We calculated the volume per atom, degree of spin polarisation near the Fermi level and maximum zone-centre phonon frequency without LO shift of 14 crystals of three elements with HSE06, using the unnamed plane-wave code, and collected the results in the table below.

```
crystal            volume per atom (Å³)  degree of spin polarisation (%)  max. phonon at Γ, no LO shift (cm⁻¹)
NiCuO2 (R-3m)                     10.59                            100.0                                 670.1
CaCo2O6 (P-31m)                   11.24                            100.0                                 709.3
NiAgO2 (R-3m)                     11.49                            100.0                                 595.0
CrCo2Ge (Heusler)                 11.50                             52.7                                 285.4
NiAuO2 (R-3m)                     11.54                             57.1                                 609.3
MnCo5Ni2 (I4/mmm)                 11.79                              8.8                                 314.8
Al2CoNi (Heusler)                 11.90                             21.6                                 339.8
MnNi4Ge3 (Im-3m)                  12.31                              3.0                                 263.8
TiAlCu2 (P4/mmm)                  13.83                              3.9                                 275.3
Sr2MnO3 (Immm)                    14.71                              4.5                                 526.8
V2Zn5Pt (C222)                    14.85                              8.5                                 241.4
V2Zn5Al (C222)                    15.14                             93.2                                 277.2
CoNiS2 (R-3m)                     16.26                             86.4                                 462.2
TiAlAg2 (P4/mmm)                  16.81                              8.8                                 232.7
```

The degree of spin polarisation near the Fermi level mostly goes up with the maximum zone-centre phonon frequency without LO shift. The tendency does not hold for Sr2MnO3 and V2Zn5Al. With 526.8 cm⁻¹, Sr2MnO3 has a higher maximum zone-centre phonon frequency without LO shift than V2Zn5Al (277.2 cm⁻¹), while its degree of spin polarisation near the Fermi level, 4.5 %, is lower than that of V2Zn5Al (93.2 %).

TiAlCu2 and TiAlAg2 are another exception. TiAlCu2 has the higher maximum zone-centre phonon frequency without LO shift (275.3 cm⁻¹ against 232.7 cm⁻¹), yet its degree of spin polarisation near the Fermi level is lower than that of TiAlAg2: 3.9 % against 8.8 %. The 3 crystals that contain manganese have a mean degree of spin polarisation near the Fermi level of 5.4 %, the rest one of 57.5 %. TiAlCu2 and V2Zn5Al have nearly the same maximum zone-centre phonon frequency without LO shift (275.3 cm⁻¹ and 277.2 cm⁻¹) but clearly different degree of spin polarisation near the Fermi level (3.9 % and 93.2 %).